For 9 crystals of space group P-6m2, the table gives the minimum direct gaps as calculated with PBE in FLEUR. The calculations use structures previously relaxed with PBEsol. The column of mean atomic mass comes from the formula, not from the calculations.

\begin{tabular}{lrr}
\hline
crystal & minimum direct gap (eV) & mean atomic mass (u) \\
\hline
SiGe3 & 0.29 & 61.49 \\
ScInN2 & 0.68 & 46.95 \\
Mg2PBr & 0.85 & 39.87 \\
K3Br2Cl & 4.50 & 52.09 \\
Tl3Br2Cl & 1.85 & 134.73 \\
Tl3IBr2 & 1.71 & 149.97 \\
BaLiBi & 0.40 & 117.75 \\
Na3LiS4 & 1.18 & 25.52 \\
MgSiN2 & 0.65 & 20.10 \\
\hline
\end{tabular}

K3Br2Cl has the largest minimum direct gap in the table (4.50 eV), and SiGe3 has the smallest minimum direct gap (0.29 eV). The data show no clear connection between the mean atomic mass and the minimum direct gap. Averaged over the 4 crystals that contain bromine, the minimum direct gap is 2.23 eV. The remaining crystals average 0.64 eV.